### Crystals that contain zirconium: calculated shear modulus, density and mean nearest-neighbour distance

For 8 crystals that contain zirconium, the shear modulus, density and mean nearest-neighbour distance given in the table were obtained from PET-OMat-S calculations performed with UPET 0.3.1.

```
crystal            structure  shear modulus (GPa)  density (g/cm³)  mean nearest-neighbour distance (Å)
ZrCoSi2               P4/mmm                 53.6            5.991                                 2.72
Zr4AsP7                   Pm                 80.3            5.291                                 2.62
ZrHf3N4                 Imm2                143.5           11.979                                 2.27
Sc2ZrN3                 Immm                153.9            5.275                                 2.27
SrZrO3      cubic perovskite                 89.0            5.182                                 2.26
ZrTiC2                P4/nmm                158.7            5.763                                 2.17
ZrSi3Ge2C2                Pm                 63.0            4.660                                 2.08
ZrHf5N8                  I-4                 28.6            8.332                                 2.06
```

Comparing the mean nearest-neighbour distance with the density, we find no clear trend in this table. For the 3 crystals that contain nitrogen, the mean density amounts to 8.529 g/cm³, whereas the other crystals have a mean of 5.377 g/cm³.